We calculated the density and volume per atom of 8 crystals with the zinc-blende structure with r2SCAN, using VASP, and collected the results in the table below. The mean atomic mass column is derived from the formula alone and is not part of the computed results.

```
crystal,density (g/cm³),volume per atom (Å³),mean atomic mass (u)
TiSi,2.592,24.3,38
CaO,2.603,17.9,28
MgO,2.831,11.8,20
SrO,3.923,21.9,52
MnAs,4.614,23.4,65
TiTe,4.829,30.2,88
PbSe,5.919,40.1,143
WSe,7.943,27.5,131
```

The largest volume per atom in the table belongs to PbSe (40.1 Å³), and the smallest to MgO (11.8 Å³). On the whole, the volume per atom goes up with the mean atomic mass: where the mean atomic mass is higher, the volume per atom is mostly larger too.

One exception is SrO compared with TiSi: SrO has the higher mean atomic mass of the two (52 u against 38 u), yet its volume per atom is smaller (21.9 Å³ against 24.3 Å³). Among the 3 crystals that contain oxygen, the mean volume per atom comes to 17.2 Å³. The other crystals reach a mean of 29.1 Å³. Going down the group in the series MgO 11.8 Å³, CaO 17.9 Å³, SrO 21.9 Å³, the volume per atom increases at every step.